### Mean nearest-neighbour distance and surface energy of films that contain ruthenium

Calculations with PBEsol, run in the unnamed plane-wave code, provide the mean nearest-neighbour distance and surface energy of the 8 films that contain ruthenium in the table below.

| crystal | crystal structure | film | mean nearest-neighbour distance (Å) | surface energy (J/m²) |
|---|---|---|---|---|
| NiRuSi4(101) | P4/mmm | 9.5 Å | 2.33 | 1.39 |
| Ni2RuSi6(001) | Immm | 11.6 Å | 2.35 | 1.86 |
| CoCu2Ru(11-20) | P3m1 | 6.4 Å | 2.42 | 2.45 |
| Al5Cu3Ru2(110) | C2/m | 11.9 Å | 2.48 | 1.93 |
| Al3Ru2(001) | I4/mmm | 14.3 Å | 2.52 | 1.43 |
| Al2Ru(010) | Fddd | 8.0 Å | 2.53 | 2.62 |
| TiAlRu2(110) | Heusler | 12.8 Å | 2.56 | 2.55 |
| TaNb4Ru5(100) | C2/m | 6.6 Å | 2.57 | 2.76 |

The smallest mean nearest-neighbour distance belongs to NiRuSi4(101) (2.33 Å), the largest mean nearest-neighbour distance to TaNb4Ru5(100) (2.57 Å). The surface energy and the mean nearest-neighbour distance tend to rise together: a higher surface energy usually comes with a larger mean nearest-neighbour distance. The tendency does not hold for CoCu2Ru(11-20) and Al3Ru2(001). Although CoCu2Ru(11-20) has a higher surface energy (2.45 J/m² against 1.43 J/m²), its mean nearest-neighbour distance is smaller than that of Al3Ru2(001) (2.42 Å against 2.52 Å).